Listed below are the maximum zone-centre phonon frequency without LO shift, density, minimum optical phonon frequency and mean nearest-neighbour distance of 16 crystals that contain sulfur, as calculated with PET-MAD-S 1.6+D3(BJ) in UPET 0.3.1.

```json
[
  {"crystal": "WTeS (P-6m2)", "max. phonon at Γ, no LO shift (cm⁻¹)": 409, "density (g/cm³)": 9.0, "min. optical phonon at Γ (cm⁻¹)": 20, "mean nearest-neighbour distance (Å)": 2.570},
  {"crystal": "WSeS (P-6m2)", "max. phonon at Γ, no LO shift (cm⁻¹)": 426, "density (g/cm³)": 8.5, "min. optical phonon at Γ (cm⁻¹)": 10, "mean nearest-neighbour distance (Å)": 2.468},
  {"crystal": "Hg7Se3S4 (R3m)", "max. phonon at Γ, no LO shift (cm⁻¹)": 273, "density (g/cm³)": 7.7, "min. optical phonon at Γ (cm⁻¹)": 13, "mean nearest-neighbour distance (Å)": 2.587},
  {"crystal": "WMoTeS3 (P3m1)", "max. phonon at Γ, no LO shift (cm⁻¹)": 433, "density (g/cm³)": 7.1, "min. optical phonon at Γ (cm⁻¹)": 22, "mean nearest-neighbour distance (Å)": 2.464},
  {"crystal": "CrWSe2S2 (P3m1)", "max. phonon at Γ, no LO shift (cm⁻¹)": 449, "density (g/cm³)": 6.9, "min. optical phonon at Γ (cm⁻¹)": 21, "mean nearest-neighbour distance (Å)": 2.389},
  {"crystal": "LaBiS2O (P4/nmm)", "max. phonon at Γ, no LO shift (cm⁻¹)": 498, "density (g/cm³)": 6.3, "min. optical phonon at Γ (cm⁻¹)": 21, "mean nearest-neighbour distance (Å)": 2.514},
  {"crystal": "Zn4HgSe2S3 (R3m)", "max. phonon at Γ, no LO shift (cm⁻¹)": 336, "density (g/cm³)": 5.5, "min. optical phonon at Γ (cm⁻¹)": 24, "mean nearest-neighbour distance (Å)": 2.366},
  {"crystal": "In4Se3S (Pmn2_1)", "max. phonon at Γ, no LO shift (cm⁻¹)": 283, "density (g/cm³)": 5.3, "min. optical phonon at Γ (cm⁻¹)": 19, "mean nearest-neighbour distance (Å)": 2.598},
  {"crystal": "Ga4In4Se7S (Pm)", "max. phonon at Γ, no LO shift (cm⁻¹)": 303, "density (g/cm³)": 5.2, "min. optical phonon at Γ (cm⁻¹)": 19, "mean nearest-neighbour distance (Å)": 2.504},
  {"crystal": "In2S3 (R-3m)", "max. phonon at Γ, no LO shift (cm⁻¹)": 298, "density (g/cm³)": 4.9, "min. optical phonon at Γ (cm⁻¹)": -97, "mean nearest-neighbour distance (Å)": 2.574},
  {"crystal": "InS (P6_3/mmc)", "max. phonon at Γ, no LO shift (cm⁻¹)": 304, "density (g/cm³)": 4.6, "min. optical phonon at Γ (cm⁻¹)": 22, "mean nearest-neighbour distance (Å)": 2.521},
  {"crystal": "SnS2 (R-3m)", "max. phonon at Γ, no LO shift (cm⁻¹)": 371, "density (g/cm³)": 4.4, "min. optical phonon at Γ (cm⁻¹)": 24, "mean nearest-neighbour distance (Å)": 2.570},
  {"crystal": "Cd2SbPS6 (Cm)", "max. phonon at Γ, no LO shift (cm⁻¹)": 527, "density (g/cm³)": 4.1, "min. optical phonon at Γ (cm⁻¹)": 39, "mean nearest-neighbour distance (Å)": 2.290},
  {"crystal": "P2S3 (P-1)", "max. phonon at Γ, no LO shift (cm⁻¹)": 476, "density (g/cm³)": 2.3, "min. optical phonon at Γ (cm⁻¹)": 17, "mean nearest-neighbour distance (Å)": 2.120},
  {"crystal": "NaHS (P2_1/m)", "max. phonon at Γ, no LO shift (cm⁻¹)": 2620, "density (g/cm³)": 1.9, "min. optical phonon at Γ (cm⁻¹)": 81, "mean nearest-neighbour distance (Å)": 1.761},
  {"crystal": "K2S (antifluorite)", "max. phonon at Γ, no LO shift (cm⁻¹)": 178, "density (g/cm³)": 1.9, "min. optical phonon at Γ (cm⁻¹)": 130, "mean nearest-neighbour distance (Å)": 3.172}
]
```

- As a tendency, mean nearest-neighbour distance drops as maximum zone-centre phonon frequency without LO shift grows. Entries with a higher maximum zone-centre phonon frequency without LO shift generally show a smaller mean nearest-neighbour distance.
- One exception is LaBiS2O: its maximum zone-centre phonon frequency without LO shift is higher than that of Zn4HgSe2S3 (498 cm⁻¹ against 336 cm⁻¹), yet its mean nearest-neighbour distance is larger, at 2.514 Å against 2.366 Å.
- Of all entries, K2S has the largest mean nearest-neighbour distance (3.172 Å) and NaHS the smallest (1.761 Å).

Imaginary phonon frequencies are listed as negative numbers in this table. Any such entry shows that the structure is unstable as given.